Table of minimum direct gap and effective hole mass for crystals of space group Pm

This table contains minimum direct gap and effective hole mass of 8 crystals of space group Pm, computed at the r2SCAN level with VASP 6.6.1. The calculations were performed on structures relaxed in advance with PBEsol. No calculation is involved in the mean atomic mass, which is fixed by the formula.

```
crystal     mean atomic mass (u)  minimum direct gap (eV)  hole mass (mₑ)
BiSbTe2S                     124                    0.448            0.11
Al6Sb5As                      70                    1.081            0.21
Al8SbAs7                      54                    1.641            0.33
Al4Ga4SbP7                    45                    0.801            0.25
NbVO5                         32                    1.677            2.01
ZrSi4GeN8                     28                    3.149            1.33
Sc3BN4                        25                    1.202            1.10
Sc2Al3B3N8                    20                    2.571            1.32
```

Where the minimum direct gap is larger, the effective hole mass is usually larger too. Not all crystals follow this pattern. For Al6Sb5As, the minimum direct gap is 1.081 eV and thus larger than the 0.801 eV of Al4Ga4SbP7, while the effective hole mass of Al6Sb5As (0.21 mₑ) is smaller than that of Al4Ga4SbP7 (0.25 mₑ). Among the listed crystals, 3 contain nitrogen. Their mean minimum direct gap is 2.307 eV, compared with 1.130 eV for the rest. The minimum direct gap is largest for ZrSi4GeN8 and smallest for BiSbTe2S, with values of 3.149 eV and 0.448 eV respectively.